## Computed values for crystals that contain antimony: band gap and effective hole mass

For each of 10 crystals that contain antimony, the table gives the band gap and effective hole mass as calculated with revTPSS in VASP 6.6.1. The structures used had previously been relaxed with r2SCAN.

| crystal | structure | band gap (eV) | hole mass (mₑ) |
|---|---|---|---|
| Na3SbO4 | I-43m | 2.4 | 2.203 |
| Cd2BiSbO6 | R3 | 1.8 | 2.097 |
| CdSbO3 | R3 | 1.3 | 2.058 |
| KSb | P2_1/c | 0.8 | 1.505 |
| NaSb | P2_1/c | 0.5 | 0.700 |
| CsSb | P2_1/c | 0.7 | 0.597 |
| Al7Sb2As2P3 | R3m | 0.3 | 0.280 |
| Al3SbAs2 | I-4m2 | 1.2 | 0.234 |
| AlIn2SbP2 | I-4m2 | 0.5 | 0.144 |
| Sc2Hg3Sb4 | P-43m | 0.4 | 0.121 |

On the whole, a larger band gap goes with a larger effective hole mass. One departure from the tendency involves Al3SbAs2 and NaSb. Although Al3SbAs2 has the larger band gap of the two, at 1.2 eV against 0.5 eV, its effective hole mass of 0.234 mₑ is smaller than the 0.700 mₑ of NaSb. The effective hole mass ranges from 0.121 mₑ for Sc2Hg3Sb4 to 2.203 mₑ for Na3SbO4.